For this exercise we took 11 films that contain platinum and calculated their density of states near the Fermi level and work function with PBE, using CP2K. The results are in the table. We did not relax the structures in this step. They had already been relaxed with PBEsol.

| crystal | crystal structure | film | DOS within 0.2 eV of the Fermi level (states/eV per atom) | work function (eV) |
|---|---|---|---|---|
| Pt2Si3(0001) | P6_3/mmc | 18.0 Å | 0.31 | 4.295 |
| GaPt(110) | – | 10 Å, Ga at the surface | 0.37 | 4.713 |
| PdPtSi2(100) | Pmn2_1 | 7.1 Å | 0.38 | 4.831 |
| TiPt3(111) | Cu3Au type | 13.5 Å | 0.40 | 5.202 |
| YGa3Pt(100) | I-4m2 | 8.1 Å | 0.46 | 4.185 |
| NiPtSi(100) | I-4m2 | 3.9 Å | 0.53 | 5.109 |
| PtTe(10-11) | R-3m | 10.1 Å | 0.58 | 4.672 |
| PtSi(010) | Pnma | 3.6 Å | 0.61 | 5.025 |
| Ti2Ni3Pt3(111) | – | 9 Å, Ni at the surface | 0.61 | 4.601 |
| Pt4Ru(001) | Immm | 20.7 Å | 1.16 | 4.995 |
| PtRu3(100) | Imm2 | 5.4 Å | 1.54 | 4.774 |

We also compared the density of states near the Fermi level with the work function, but in this table the two showed no clear relation. Looking down the density of states near the Fermi level column, we found the largest value for PtRu3(100) (1.54 states/eV per atom) and the smallest for Pt2Si3(0001) (0.31 states/eV per atom).